Calculated maximum atomic spin moment and gap between filled and empty levels for point defects in crystals that contain lead

The maximum atomic spin moment and gap between filled and empty levels of 6 point defects in crystals that contain lead, calculated at the r2SCAN+rVV10 level with VASP 6.6.1, are listed in the table.

| crystal | crystal structure | defect | max. spin moment of an atom (μB) | gap between filled and empty levels (eV) |
|---|---|---|---|---|
| PbBr2 | P3m1 | Br-on-Pb antisite (site 2 of 3), cell of 36 atoms | 0.2 | 0.000 |
| ZnPbS2 | R3m | As-doped, cell of 28 atoms | 0.3 | 0.000 |
| HgPbS2 | R3m | Au-doped, cell of 28 atoms | 0.2 | 0.000 |
| PbI2 | P3m1 | Se-doped, cell of 36 atoms | 0.3 | 0.023 |
| PbO | Pbcm | Ag-doped, cell of 32 atoms | 0.3 | 0.495 |
| PbC2O4 | P-1 | N-doped, cell of 28 atoms | 0.3 | 1.113 |

Crystals with a larger gap between filled and empty levels tend to show a larger maximum atomic spin moment as well.